For 15 crystals of three elements, the mean nearest-neighbour distance and density were calculated with MACE-MPA-0, using MACE. The table collects the results. No calculation enters the mean atomic mass, which is fixed by the formula of each crystal.

| crystal | structure | mean atomic mass (u) | mean nearest-neighbour distance (Å) | density (g/cm³) |
|---|---|---|---|---|
| Si5SnC6 | R3 | 28 | 1.92 | 4.011 |
| BSbO4 | P3_121 | 33 | 1.55 | 4.468 |
| TiVC | R3m | 37 | 2.06 | 5.118 |
| Sc6Al2O | Fm-3m | 38 | 2.41 | 3.249 |
| InAlN2 | Cm | 42 | 1.97 | 5.380 |
| V5P4Br4 | Cm | 54 | 2.40 | 4.481 |
| Mn2Fe3Co3 | Pmma | 57 | 2.44 | 8.163 |
| Al4Ga3As7 | R3m | 60 | 2.48 | 4.251 |
| PdRuSi2 | Pmn2_1 | 66 | 2.42 | 7.718 |
| GeSn2C | R3m | 81 | 2.32 | 6.013 |
| TiIrSi | P-62m | 89 | 2.51 | 10.207 |
| ZrTa7C8 | I4/mmm | 91 | 2.23 | 13.276 |
| Ta2SiGe | Pmmm | 116 | 2.63 | 11.754 |
| Ag6AuPd | P4/mmm | 119 | 2.90 | 11.226 |
| HgPb4S5 | I-4m2 | 119 | 2.80 | 5.685 |

As a rule, though not without exceptions, a higher mean atomic mass goes with a higher density in this table. Compare HgPb4S5 with TiIrSi: a higher mean atomic mass for HgPb4S5 (119 u against 89 u) comes with a lower density (5.685 g/cm³ against 10.207 g/cm³). Why is HgPb4S5 the less dense crystal despite its heavier atoms? Its atoms take up more room, 34.748 Å³ per atom compared with 14.543 Å³ for TiIrSi. Since density is mean atomic mass divided by volume per atom, this accounts for the difference. The highest density belongs to ZrTa7C8 (13.276 g/cm³), the lowest density to Sc6Al2O (3.249 g/cm³).